Below are 14 crystals of space group Cmmm. For each one, the table gives minimum direct gap and Poisson's ratio. The values come from PBE calculations in VASP 6.6.1.

```
crystal    minimum direct gap (eV)  Poisson's ratio
Mg5ZnO6                       3.62           0.2162
Si3GeO8                       3.55           0.2145
YTaO4                         2.69           0.3018
ScTaO4                        2.56           0.2867
KLiTa2O6                      2.29           0.2067
Zr3GeO8                       2.26           0.2859
MgZnSe2                       1.77           0.3736
SnTeO4                        1.70           0.3170
LiTa2AgO6                     1.65           0.2523
Mg5ZnS6                       1.59           0.2276
TaSbO4                        1.02           0.3164
Sc2AlInN4                     0.93           0.2200
Mg5ZnSe6                      0.76           0.2312
Sc5InN6                       0.52           0.2113
```

The highest Poisson's ratio in the table belongs to MgZnSe2. The lowest belongs to KLiTa2O6. Is minimum direct gap related to Poisson's ratio in this table? Not in any clear way.